This table gives mean nearest-neighbour distance, density of states near the Fermi level, work function and surface energy for 8 films with (110) faces. The values are not measured. They were calculated with LDA, using VASP 6.6.1.

| crystal | crystal structure | film | mean nearest-neighbour distance (Å) | DOS within 0.2 eV of the Fermi level (states/eV per atom) | work function (eV) | surface energy (J/m²) |
|---|---|---|---|---|---|---|
| HgPd(110) | P4/mmm | 6.3 Å | 2.759 | 0.26 | 4.85 | 1.15 |
| Nb(110) | bcc | 9.2 Å | 2.723 | 1.23 | 4.76 | 2.39 |
| Ru(110) | fcc | 13.2 Å | 2.577 | 1.14 | 4.71 | 3.44 |
| NbAlRu2(110) | Heusler | 6.4 Å | 2.572 | 0.77 | 4.80 | 2.90 |
| Fe2CoNi(110) | P4/mmm | 6.1 Å | 2.354 | 1.04 | 5.25 | 2.50 |
| NiPtSi2(110) | P4mm | 4.6 Å | 2.322 | 0.24 | 5.19 | 1.04 |
| TaC(110) | zinc blende | 11.8 Å | 2.035 | 0.40 | 4.41 | 2.61 |
| TiN(110) | rock salt | 8.9 Å | 2.020 | 0.39 | 3.40 | 3.19 |

- Of all crystals in the table, Fe2CoNi(110) has the largest work function and TiN(110) the smallest.
- As a rule of thumb for this table, the higher the surface energy, the smaller the work function. Not every pair of crystals follows it.
- Compare Fe2CoNi(110) and HgPd(110). Fe2CoNi(110) has the higher surface energy, 2.50 J/m² against 1.15 J/m². Its work function, however, is larger: 5.25 eV against 4.85 eV.